We computed band gaps with PBEsol in FLEUR MaX-R8.1 for 15 crystals that contain sulfur, and the table gives the results. The mean atomic mass simply comes from the formula and is not an output of the calculations.

```
crystal             band gap (eV)  mean atomic mass (u)
LiAlS2 (R3m)                1.591                 24.51
ZnS (zinc blende)           2.091                 48.72
Y2S3 (P-3m1)                1.604                 54.80
AgGaS2 (I-42d)              0.941                 60.43
Zn3CdSeS3 (Pm)              1.503                 60.46
LaCuSO (P4/nmm)             1.541                 62.63
YPb2PS6 (Fm-3m)             0.000                 72.66
La8Te3SO8 (P4/mmm)          1.940                 82.71
ZnPbS2 (R-3m)               0.000                 84.17
Sn2SeS (P4/mmm)             0.000                 87.11
In4S (P-42_1c)              0.000                 98.27
CdPbSeS (R3m)               0.510                107.66
HgS (P6_3mc)                0.000                116.33
Pb5S4O (I4/mmm)             0.000                118.02
Hg4TeS3 (P-43m)             0.000                128.27
```

There is a clear tendency in the table for a larger band gap to come with a lower mean atomic mass. Look at La8Te3SO8 and AgGaS2 to see that the rule is not strict: La8Te3SO8 has a larger band gap (1.940 eV against 0.941 eV), but a higher mean atomic mass (82.71 u against 60.43 u). Keep in mind that PBEsol tends to give band gaps smaller than the measured values. A word of caution: some of these crystals exist only on paper. Calculations of this kind don't show whether all of them can be made.